Status of the Debye temperature, linear thermal expansion coefficient at 300 K, Grüneisen parameter and density calculations for crystals of space group P3m1

Below are the Debye temperature, linear thermal expansion coefficient at 300 K, Grüneisen parameter and density for 20 crystals of space group P3m1. I obtained every value from PBEsol calculations run in VASP 6.6.1.

```
crystal,elastic Debye temperature (K),linear thermal expansion at 300 K (×10⁻⁶/K),Grüneisen parameter at 300 K,density (g/cm³)
Si3C,605.94,-1.0,-0.13,2.77
SrAlSiH,454.34,13.0,1.15,3.24
Al2SbP,356.02,3.2,0.42,3.49
Zn2BeS3,419.96,6.5,0.80,3.72
Al3Sb2P,326.25,3.4,0.44,3.76
SrAlGeH,393.42,14.0,1.19,4.16
AlGa2SbP2,352.30,4.4,0.57,4.23
ZrSiC2,481.52,3.0,0.69,4.52
GaAlN2,727.96,3.4,0.79,4.74
AlGa2As3,346.71,5.1,0.65,4.76
CaGaSnH,318.17,17.1,1.31,4.87
CaMgCdSb2,246.06,14.3,1.31,5.02
Ga2SbP,308.54,6.3,0.75,5.02
Cd2SeS,195.92,3.5,0.40,5.26
ScAlGaN3,807.24,9.1,1.96,5.27
In2SbP,223.32,5.2,0.61,5.32
BaGaGeH,313.87,13.4,1.21,5.70
GaB2Sb3,327.52,4.8,0.68,6.02
Ga2InN3,500.12,4.1,0.83,6.45
ScGaInN3,589.02,10.6,2.14,6.79
```

I see a general tendency for a larger linear thermal expansion coefficient at 300 K to go with a larger Grüneisen parameter. The trend fails for In2SbP and GaAlN2. In2SbP leads in linear thermal expansion coefficient at 300 K, 5.2 ×10⁻⁶/K to 3.4 ×10⁻⁶/K, and yet its Grüneisen parameter of 0.61 is smaller than the 0.79 of GaAlN2.

Down the group, the linear thermal expansion coefficient at 300 K goes up and down rather than in one direction: Al2SbP 3.2 ×10⁻⁶/K, Ga2SbP 6.3 ×10⁻⁶/K, In2SbP 5.2 ×10⁻⁶/K. I find the largest linear thermal expansion coefficient at 300 K for CaGaSnH, at 17.1 ×10⁻⁶/K, and the smallest linear thermal expansion coefficient at 300 K for Si3C, at -1.0 ×10⁻⁶/K. I should add that these calculations say nothing about whether every one of these crystals can be made. Some exist only on paper.